### Calculated bulk modulus and transverse speed of sound of crystals that contain bromine

The table below lists the bulk modulus and transverse speed of sound of 6 crystals that contain bromine, as calculated with LAK in VASP 6.6.1.

| crystal | bulk modulus (GPa) | transverse speed of sound (km/s) |
|---|---|---|
| Na2BrCl (P4/mmm) | 54.30 | 3.52 |
| NaBr (rock salt) | 35.33 | 2.61 |
| LiBr (rock salt) | 28.26 | 2.27 |
| Li4IBr3 (Pm-3m) | 25.72 | 2.09 |
| Li2IBr (P4/mmm) | 23.39 | 1.96 |
| Li4I3Br (Pm-3m) | 21.56 | 1.85 |

Of all the crystals listed, Na2BrCl has the highest bulk modulus (54.30 GPa) and Li4I3Br the lowest (21.56 GPa). Ranking the crystals by bulk modulus or by transverse speed of sound gives precisely the same sequence. Dividing the table into the 3 crystals that contain iodine and those that do not gives mean bulk modulus values of 23.56 GPa and 39.30 GPa respectively.